Point defects in crystals that contain oxygen: calculated change in volume per atom, distance to the site's neighbours and maximum gap near the Fermi level

The table below lists the change in volume per atom, distance to the site's neighbours and maximum gap near the Fermi level of 8 point defects in crystals that contain oxygen. All values were calculated with PBE in VASP 6.6.1.

| crystal | crystal structure | defect | change in volume (%) | mean distance to neighbours (Å) | max. gap near the Fermi level (eV) |
|---|---|---|---|---|---|
| HfSn3O8 | Pmmm | F-doped, cell of 24 atoms | 2.82 | 2.2198 | 0.887 |
| MgZnO2 | P-4m2 | 12.5% In, +2% biaxial strain in the (001) plane | 2.49 | 2.1318 | 1.469 |
| MgSO4 | Cmcm | 16.7% Cu | 0.60 | 2.1644 | 4.297 |
| Ba2YTaO6 | Fm-3m | W-doped, cell of 40 atoms | -0.46 | 1.9847 | 2.871 |
| TaInO4 | Cmmm | Ge-doped, +2% biaxial strain in the (100) plane, cell of 24 atoms | -0.84 | 2.1269 | 1.576 |
| Li6Hf2O7 | C2/c | Ti-doped, cell of 30 atoms | -2.86 | 2.0136 | 3.158 |
| LaNbO4 | I4_1/a | Y-doped, cell of 24 atoms | -3.23 | 2.4174 | 4.004 |
| RbClO3 | R3m | 14.3% Sr | -3.47 | 2.7646 | 4.572 |

The largest maximum gap near the Fermi level in the table was found for RbClO3 with 14.3% Sr (4.572 eV), the smallest for F-doped HfSn3O8 (0.887 eV). A tendency was apparent for the maximum gap near the Fermi level to be smaller in crystals whose change in volume per atom was larger. A comparison of MgSO4 with 16.7% Cu and Ge-doped TaInO4 gave a contrary result: MgSO4 with 16.7% Cu had a larger change in volume per atom (0.60 %, against -0.84 % for Ge-doped TaInO4), but its maximum gap near the Fermi level was larger (4.297 eV, against 1.576 eV).